### Computed density and minimum direct gap for a set of crystals of space group P1

The table below lists the density and minimum direct gap of 7 crystals of space group P1, calculated with PBEsol in VASP. The mean atomic mass is determined by the formula of each crystal and is therefore independent of the calculations.

| crystal | density (g/cm³) | minimum direct gap (eV) | mean atomic mass (u) |
|---|---|---|---|
| Mg4Si3GeN8 | 3.5 | 4.03 | 22.9 |
| Li4AlGa3O8 | 3.8 | 3.65 | 24.5 |
| ScTiInSiO7 | 4.2 | 3.44 | 31.6 |
| Al3Ga5N8 | 5.1 | 2.67 | 33.9 |
| SiGeSnO6 | 4.0 | 3.05 | 35.0 |
| ZrHf2Si3O12 | 4.0 | 4.74 | 40.2 |
| CdSiGeSnO7 | 5.4 | 2.47 | 40.3 |

- For most pairs of crystals in the table, the one with the larger minimum direct gap has the lower density.
- ZrHf2Si3O12 and Li4AlGa3O8 go against this tendency. ZrHf2Si3O12 has the larger minimum direct gap of the two (4.74 eV against 3.65 eV). Yet its density is higher: 4.0 g/cm³ against 3.8 g/cm³.
- The minimum direct gap ranges from 2.47 eV for CdSiGeSnO7 to 4.74 eV for ZrHf2Si3O12.

It should be kept in mind that such calculations do not show whether every one of these crystals can be synthesised. Some are known only on paper.